**Crystals that contain gallium compared by longitudinal speed of sound, heat capacity at 300 K, elastic constant C33 and Grüneisen parameter**

What follows is a table of 9 crystals that contain gallium. For each, the longitudinal speed of sound, heat capacity at 300 K, elastic constant C33 and Grüneisen parameter come from calculations with PBEsol, carried out in VASP.

| crystal | structure | longitudinal speed of sound (km/s) | isobaric heat capacity at 300 K (J/(K·mol of atoms)) | C33 (GPa) | Grüneisen parameter at 300 K |
|---|---|---|---|---|---|
| GaAlN2 | P3m1 | 8.55 | 16.6 | 383 | 0.786 |
| NaGaSe2 | R-3m | 4.15 | 24.7 | 76 | 1.556 |
| AlGa3P4 | R3m | 6.45 | 21.6 | 173 | 0.666 |
| AlGa2P2N | I-4m2 | 6.75 | 20.7 | 154 | 0.776 |
| Ga2CdSe4 | I-4 | 3.45 | 23.8 | 54 | 0.624 |
| GaTlAsP | R3m | 4.04 | 23.2 | 121 | 0.761 |
| GaP | wurtzite | 6.09 | 21.9 | 188 | 0.672 |
| GaAl3As4 | P-4m2 | 5.54 | 22.4 | 108 | 0.588 |
| AlGa3P4 | P3m1 | 6.40 | 21.6 | 185 | 0.602 |

Crystals with a higher elastic constant C33 tend to have a lower heat capacity at 300 K. One exception is GaP. Its elastic constant C33 of 188 GPa is higher than the 154 GPa of AlGa2P2N, but its heat capacity at 300 K, at 21.9 J/(K·mol of atoms), is higher than that of AlGa2P2N, at 20.7 J/(K·mol of atoms). The elastic constant C33 ranges from 54 GPa for Ga2CdSe4 up to 383 GPa for GaAlN2. Of the crystals in the table, 5 contain aluminium. Their mean elastic constant C33 is 201 GPa, against 110 GPa for the others.